**Oxygen interstitials: density of states near the Fermi level and defect formation energy**

Calculations with PBEsol in Quantum ESPRESSO 7.5 give the density of states near the Fermi level and defect formation energy shown here. The set holds 19 oxygen interstitials.

```
crystal     crystal structure                            defect  DOS within 0.4 eV of the Fermi level (states/eV per atom)  defect formation energy (eV)
AlGa2PN2                 P3m1  O interstitial, cell of 37 atoms                                                      0.094                        -1.408
In2BP2N                  P3m1  O interstitial, cell of 25 atoms                                                      0.096                        -2.784
TiB2                   P6/mmm  O interstitial, cell of 25 atoms                                                      0.182                         2.471
ZrTaC2                 P4/mmm  O interstitial, cell of 33 atoms                                                      0.257                         1.122
Hg                     P6/mmm  O interstitial, cell of 28 atoms                                                      0.284                         0.031
HfSi                     Pnma  O interstitial, cell of 33 atoms                                                      0.319                        -1.816
InPt5P                 P4/mmm  O interstitial, cell of 29 atoms                                                      0.323                         1.570
MnB2                   P6/mmm  O interstitial, cell of 25 atoms                                                      0.386                         3.282
NbVC2                    R-3m  O interstitial, cell of 29 atoms                                                      0.415                         2.112
TiAl8Cu2Rh               P422  O interstitial, cell of 25 atoms                                                      0.420                        -3.983
WN                    WC type  O interstitial, cell of 37 atoms                                                      0.430                         3.535
Ni2HN                   P-4m2  O interstitial, cell of 33 atoms                                                      0.430                         3.240
Hf8N5                   P-4m2  O interstitial, cell of 27 atoms                                                      0.434                        -4.756
W3Mo2N5                 P-6m2  O interstitial, cell of 41 atoms                                                      0.443                         0.702
ScIn3              Cu3Au type  O interstitial, cell of 33 atoms                                                      0.445                        -2.124
W2C                      Pbcn  O interstitial, cell of 25 atoms                                                      0.457                         0.156
LaGa2                  P6/mmm  O interstitial, cell of 25 atoms                                                      0.474                        -3.761
BaSrRu2O6                Amm2  O interstitial, cell of 31 atoms                                                      0.561                         1.199
K                         fcc  O interstitial, cell of 28 atoms                                                      0.690                        -3.204
```

No clear link between density of states near the Fermi level and defect formation energy appears here. Compare the two ends. The O interstitial in K shows the highest density of states near the Fermi level, 0.690 states/eV per atom. The O interstitial in AlGa2PN2 shows the lowest density of states near the Fermi level, 0.094 states/eV per atom. Split the table in two. The 3 crystals that contain phosphorus average 0.171 states/eV per atom in density of states near the Fermi level, the others 0.414 states/eV per atom. Each defect is neutral. The energies count atoms as exchanged with the pure elements.